## Substitution energy, distance to the site's neighbours and change in volume per atom calculated for point defects in crystals that contain selenium

Calculated values of substitution energy, distance to the site's neighbours and change in volume per atom are given below for 7 point defects in crystals that contain selenium. All were obtained with PBEsol using VASP.

| crystal | crystal structure | defect | substitution energy (eV) | mean distance to neighbours (Å) | change in volume (%) |
|---|---|---|---|---|---|
| NiSe | NiAs type | Al-doped, cell of 32 atoms | -0.460 | 2.553 | 1.612 |
| GaInCu2Se4 | I-4 | Hg-doped, cell of 32 atoms | 1.175 | 2.629 | 1.155 |
| Zn2Cd3Se2S3 | Cm | P-doped, cell of 30 atoms | 2.180 | 2.358 | 0.019 |
| CdCu2SnSe4 | I-42m | In-doped, cell of 32 atoms | -0.248 | 2.597 | -0.187 |
| Mg3TeSeS | P3m1 | Al-doped, cell of 24 atoms | 2.134 | 2.430 | -0.328 |
| Al2CdSe4 | I4_1/amd | Ag-doped, cell of 28 atoms | 1.413 | 2.559 | -0.866 |
| MgCd5Te3Se3 | P3m1 | P-doped, cell of 36 atoms | 1.409 | 2.483 | -2.073 |

Where the substitution energy is higher, the distance to the site's neighbours is, as a rule, smaller. This tendency is not followed by Hg-doped GaInCu2Se4 and Al-doped NiSe. Although Hg-doped GaInCu2Se4 has the higher substitution energy (1.175 eV against -0.460 eV), its distance to the site's neighbours is larger (2.629 Å against 2.553 Å). The substitution energy ranges from -0.460 eV for Al-doped NiSe to 2.180 eV for P-doped Zn2Cd3Se2S3. All defects are neutral. Their energies are given for atoms exchanged with the pure elements.